**Table of distance to the site's neighbours and substitution energy for point defects in crystals that contain niobium**

This table covers 10 point defects in crystals that contain niobium. For each crystal it gives the distance to the site's neighbours and substitution energy. The values come from calculations with r2SCAN, run in the unnamed plane-wave code.

| crystal | crystal structure | defect | mean distance to neighbours (Å) | substitution energy (eV) |
|---|---|---|---|---|
| NbCrN | P4/nmm | Ti-doped, cell of 24 atoms | 2.13 | −0.76 |
| LiNbO2 | P6_3/mmc | P-doped, cell of 32 atoms | 2.32 | 6.39 |
| TaNbO5 | Pm | F-doped, cell of 28 atoms | 2.03 | −0.63 |
| Ta2NbC3 | P-3m1 | V-doped, cell of 24 atoms | 2.20 | 0.53 |
| Ti2NbN3 | I4/mmm | V-doped, cell of 30 atoms | 2.12 | −0.15 |
| NbN | WC type | Ta-doped, cell of 36 atoms | 2.22 | −0.02 |
| TiNbAl2Ru4 | R-3m | Zn-doped, cell of 32 atoms | 2.66 | 1.89 |
| Nb4O5 | P4_2/nmc | Se-doped, cell of 36 atoms | 2.44 | 5.69 |
| LiNbO3 | R3c | Sn-doped, cell of 40 atoms | 2.40 | 5.10 |
| NbInO4 | P2/c | Ga-doped, cell of 24 atoms | 2.04 | −0.05 |

In most cases, the crystal with the higher substitution energy also has the larger distance to the site's neighbours. P-doped LiNbO2 and Zn-doped TiNbAl2Ru4 go against this tendency. The substitution energy of P-doped LiNbO2 is higher, at 6.39 eV against 1.89 eV. Yet its distance to the site's neighbours is smaller, at 2.32 Å against 2.66 Å. The largest distance to the site's neighbours belongs to Zn-doped TiNbAl2Ru4. The smallest distance to the site's neighbours belongs to F-doped TaNbO5. Every defect is neutral. The pure elements serve as the source and sink of the exchanged atoms.